Computed maximum zone-centre phonon frequency without LO shift, volume per atom and birefringence for crystals of two elements

The values in this table come from r2SCAN+D3(BJ) calculations in the unnamed plane-wave code and cover the maximum zone-centre phonon frequency without LO shift, volume per atom and birefringence of 14 crystals of two elements.

```
crystal             max. phonon at Γ, no LO shift (cm⁻¹)  volume per atom (Å³)  birefringence, extraordinary less ordinary index
BN (zinc blende)                                    1052                  5.84                                              0.00
GeO2 (P6_222)                                       1052                 16.23                                              0.01
BeO (P4_2/mnm)                                      1005                  7.03                                             -0.01
GeN2 (Pa-3)                                          993                  8.46                                              0.00
SnO2 (P6_222)                                        927                 22.55                                              0.02
ZrO2 (P4_2/mnm)                                      785                 12.78                                              0.13
MgF2 (rutile)                                        525                 10.73                                              0.01
AlP (zinc blende)                                    446                 20.31                                              0.00
GaP (zinc blende)                                    366                 19.98                                              0.00
ZnS (P6_3mc)                                         347                 19.28                                              0.01
GeSe2 (I-42d)                                        297                 27.03                                              0.08
CaO (rock salt)                                      293                 13.60                                              0.00
CdCl2 (CdI2 type)                                    231                 24.83                                             -0.15
ZnSe (zinc blende)                                   210                 22.36                                              0.00
```

For SnO2 and ZnSe, the maximum zone-centre phonon frequency without LO shift differs clearly (927 cm⁻¹ and 210 cm⁻¹), although the volume per atom is nearly the same (22.55 Å³ and 22.36 Å³). Where the volume per atom is larger, the maximum zone-centre phonon frequency without LO shift is mostly lower. SnO2 departs from this tendency: its volume per atom is larger than that of CaO (22.55 Å³ against 13.60 Å³), yet its maximum zone-centre phonon frequency without LO shift is higher (927 cm⁻¹ against 293 cm⁻¹). Among the 5 crystals that contain oxygen, the mean maximum zone-centre phonon frequency without LO shift is 812 cm⁻¹, against 496 cm⁻¹ for all other entries.